# Formation energy and minimum direct gap for a set of crystals that contain hafnium

For 11 crystals that contain hafnium, the formation energy and minimum direct gap were calculated with PBE using VASP 6.6.1. The values are given below. Unlike the other columns, the mean atomic mass is taken from the formula rather than from the calculations.

```
crystal              formation energy (eV/atom)  mean atomic mass (u)  minimum direct gap (eV)
Hf2SnN4 (Imma)                           -0.952                  76.0                     1.66
Hf3TiSe8 (Pmm2)                          -1.159                 101.3                     0.55
HfTiPb2O6 (I4/m)                         -2.436                  73.7                     2.37
Hf2TiPb3O9 (P4/mmm)                      -2.463                  78.0                     1.74
Zr3Hf2Pb5O15 (R3m)                       -2.539                  76.3                     3.07
Hf3SiGe2O12 (P2)                         -2.663                  50.0                     4.42
Ba4HfO6 (R-3c)                           -2.842                  74.9                     3.11
Zr2HfSnO8 (Pmm2)                         -2.960                  50.6                     2.43
Zr2HfGeO8 (I-42m)                        -3.028                  46.8                     4.30
HfO2 (P3_121)                            -3.302                  70.2                     4.57
Zr3HfO8 (I-42m)                          -3.445                  48.3                     4.22
```

Minimum direct gap and formation energy run roughly against each other: the crystals with a larger minimum direct gap mostly have a lower formation energy. A counterexample is given by Hf3SiGe2O12 and Zr2HfSnO8. Although Hf3SiGe2O12 has the larger minimum direct gap (4.42 eV against 2.43 eV), a higher formation energy is obtained for it (-2.663 eV/atom against -2.960 eV/atom).

In terms of minimum direct gap, HfO2 comes out on top with 4.57 eV, and Hf3TiSe8 at the bottom with 0.55 eV. Of the crystals listed, 3 contain titanium. Their mean minimum direct gap is 1.55 eV, against 3.47 eV for the remainder.